## Calculated outward shift of the neighbours and defect formation energy of arsenic vacancies

Calculations with MACE-MPA-0 in MACE 0.3.16 were carried out for 10 arsenic vacancies, and the resulting outward shift of the neighbours and defect formation energy are tabulated below.

```
crystal      crystal structure                                                defect  mean outward shift of neighbours (Å)  defect formation energy (eV)
Al5SbAs4                 I-4m2            As vacancy (site 2 of 2), cell of 29 atoms                                 -0.37                           3.5
AlGaSbAs                   R3m                          As vacancy, cell of 27 atoms                                 -0.55                           2.4
Al6As5P                   P3m1            As vacancy (site 1 of 5), cell of 35 atoms                                 -0.35                           3.4
Al2SbAs                  P-4m2                          As vacancy, cell of 31 atoms                                 -0.47                           3.2
Ga3InSb2As2                 Pm  As vacancy (next to 3 Ga and 1 In), cell of 31 atoms                                 -0.43                           1.4
TaNb7As2P6                  Cm           As vacancy (next to 6 Nb), cell of 31 atoms                                  0.01                           2.8
In3AsP2                   P3m1                          As vacancy, cell of 23 atoms                                 -0.40                           1.9
Ga5InAs6                  Pmm2            As vacancy (site 3 of 4), cell of 23 atoms                                 -0.40                           2.2
GaAs                 NiAs type                          As vacancy, cell of 35 atoms                                  0.27                           0.3
WAs2                      C2/m            As vacancy (6-fold site), cell of 35 atoms                                 -0.01                           1.6
```

The highest defect formation energy in the table is found for the As vacancy in Al5SbAs4, at 3.5 eV, and the lowest defect formation energy for the As vacancy in GaAs, at 0.3 eV. When the outward shift of the neighbours is compared with the defect formation energy, no consistent pattern is found for these crystals. For the 4 crystals that contain aluminium, the defect formation energy averages 3.1 eV. The remaining crystals average 1.7 eV.

All defects are taken as neutral. Their energies refer to atoms exchanged with the pure elements.